The heat capacity at 300 K and transverse speed of sound of the 9 crystals that contain molybdenum in the following table are calculated values, obtained with PET-OMAD-S as implemented in UPET 0.3.1. The mean atomic mass is fixed by the formula of each crystal and is therefore not a calculated quantity.

```
crystal   structure  isobaric heat capacity at 300 K (J/(K·mol of atoms))  transverse speed of sound (km/s)  mean atomic mass (u)
MoSb        WC type                                                  23.6                             2.791                   109
Nb3Mo         Fm-3m                                                  24.0                             1.994                    94
Sr2WMoO8        I-4                                                  19.5                             2.375                    49
MoGe2        I4/mmm                                                  23.7                             3.740                    80
Al5Mo        P6_322                                                  22.3                             4.701                    38
WMo          P4/nmm                                                  23.7                             2.675                   140
TaMo2B6        R-3m                                                  17.3                             4.335                    49
AlMo3         Pm-3n                                                  22.5                             3.895                    79
CrMo      CsCl type                                                  22.9                             3.129                    74
```

The heat capacity at 300 K is highest for Nb3Mo, at 24.0 J/(K·mol of atoms), and lowest for TaMo2B6, at 17.3 J/(K·mol of atoms). In general, a higher heat capacity at 300 K goes along with a higher mean atomic mass in this set. Nb3Mo and WMo go against this: Nb3Mo has the higher heat capacity at 300 K of the two (24.0 J/(K·mol of atoms) against 23.7 J/(K·mol of atoms)), yet its mean atomic mass is lower (94 u against 140 u). Al5Mo and AlMo3 nearly match in heat capacity at 300 K, at 22.3 J/(K·mol of atoms) and 22.5 J/(K·mol of atoms), but not in mean atomic mass, where they give 38 u and 79 u.